**Point defects in crystals that contain phosphorus: calculated gap between filled and empty levels and maximum atomic spin moment**

Listed below are 10 point defects in crystals that contain phosphorus with their gap between filled and empty levels and maximum atomic spin moment, all calculated with r2SCAN in VASP.

```
crystal,crystal structure,defect,gap between filled and empty levels (eV),max. spin moment of an atom (μB)
Al4As3P,Amm2,"P interstitial, cell of 65 atoms",0.322,0.15
PtP2,Pa-3,"P vacancy, cell of 23 atoms",0.116,0.31
Al4GaAsP4,Cm,"Al-on-P antisite (site 2 of 4), cell of 30 atoms",0.000,0.18
Al3SbP2,Cc,"P vacancy (site 2 of 2), cell of 35 atoms",0.054,0.08
Ga2InP3,I-4m2,"Pb-doped, cell of 30 atoms",0.139,0.10
Al3AsPN,Imm2,"N vacancy, cell of 29 atoms",0.303,0.04
BP,wurtzite,"B vacancy, cell of 35 atoms",0.000,0.20
CuPN2,I-42d,"Pt-doped, cell of 32 atoms",0.430,0.56
Ga2In2AsP3,Cmm2,"P vacancy (site 2 of 2), cell of 31 atoms",0.000,0.11
GaP,wurtzite,4.17% Se,0.000,0.20
```

Mean gap between filled and empty levels: 0.035 eV for the 4 crystals that contain gallium, 0.204 eV for the others. No clear relation between gap between filled and empty levels and maximum atomic spin moment appears in this table.